Data for crystals that contain niobium: formation energy and density of states near the Fermi level

The 10 crystals that contain niobium below are listed with their formation energy and density of states near the Fermi level, computed by LDA in GPAW. The mean atomic mass is not a calculated result. It follows from the chemical formula.

| crystal | mean atomic mass (u) | formation energy (eV/atom) | DOS within 0.2 eV of the Fermi level (states/eV per atom) |
|---|---|---|---|
| NbW (Cmmm) | 138.37 | −0.06 | 0.6 |
| Nb2W3Mo2 (C2/m) | 132.75 | −0.07 | 0.5 |
| BaNbAg2Sb4 (P4mm) | 116.63 | −0.23 | 0.4 |
| Ta2NbC3 (P-3m1) | 81.81 | −0.69 | 0.3 |
| TaNbC2 (R-3m) | 74.47 | −0.68 | 0.3 |
| Nb2N (P-31m) | 66.61 | −1.25 | 0.4 |
| NbCu2BrN2 (P-6m2) | 54.65 | −0.38 | 0.7 |
| Ba2TiNbO6 (P4/mmm) | 51.14 | −3.40 | 0.2 |
| Sr2TiNbO6 (P4/mmm) | 41.20 | −3.42 | 0.2 |
| CaNbSO2 (P4/mmm) | 39.41 | −2.54 | 0.3 |

A higher formation energy mostly goes with a higher density of states near the Fermi level in these crystals. A deviation: Nb2W3Mo2 has formation energy −0.07 eV/atom and density of states near the Fermi level 0.5 states/eV per atom, while NbCu2BrN2 has formation energy −0.38 eV/atom and density of states near the Fermi level 0.7 states/eV per atom. Although the formation energy of Nb2W3Mo2 is higher, its density of states near the Fermi level is lower. Within the table, the 3 crystals that contain oxygen show a mean density of states near the Fermi level of 0.2 states/eV per atom, compared with 0.5 states/eV per atom for those that do not.

Such calculations leave open whether all of these crystals can be made. A part of them exists only on paper.